Computed work function and density of states near the Fermi level for films with (100) faces

The table that follows reports the work function and density of states near the Fermi level of 12 films with (100) faces, each calculated with PBE in CP2K 2026.2. The calculations start from structures that had already been relaxed with PBEsol.

| crystal | crystal structure | film | work function (eV) | DOS within 0.2 eV of the Fermi level (states/eV per atom) |
|---|---|---|---|---|
| Nb3V(100) | Pmma | 8.0 Å | 3.7 | 1.1 |
| Hf2Cu(100) | I4/mmm | 6.3 Å | 3.4 | 1.1 |
| IrO2(100) | rutile | 9.0 Å | 6.3 | 0.7 |
| InCu2Au2Sn(100) | I4mm | 8.0 Å | 4.6 | 0.4 |
| TaWSi4(100) | C2/m | 4.0 Å | 4.5 | 0.8 |
| TiVGe2(100) | Imm2 | 9.5 Å | 4.0 | 0.8 |
| Ni7RuSi4(100) | C2/m | 5.1 Å | 4.3 | 1.0 |
| TaNbN(100) | P4/nmm | 7.8 Å | 3.7 | 0.7 |
| Co2NiSi6(100) | Immm | 3.8 Å | 4.7 | 0.5 |
| CoNiB2(100) | C2/m | 7.2 Å | 5.0 | 0.6 |
| NbW(100) | Cmmm | 4.8 Å | 3.7 | 1.4 |
| TaNb3N4(100) | Imm2 | 4.4 Å | 4.0 | 0.7 |

In general, the density of states near the Fermi level is lower where the work function is larger, although the trend is not strict. The trend does not hold for Ni7RuSi4(100) and TaNbN(100). Although the work function of Ni7RuSi4(100), 4.3 eV, is larger than that of TaNbN(100), 3.7 eV, its density of states near the Fermi level is higher, at 1.0 states/eV per atom against 0.7 states/eV per atom. Of all the entries, IrO2(100) reaches the largest work function, 6.3 eV, whereas Hf2Cu(100) shows the smallest, 3.4 eV.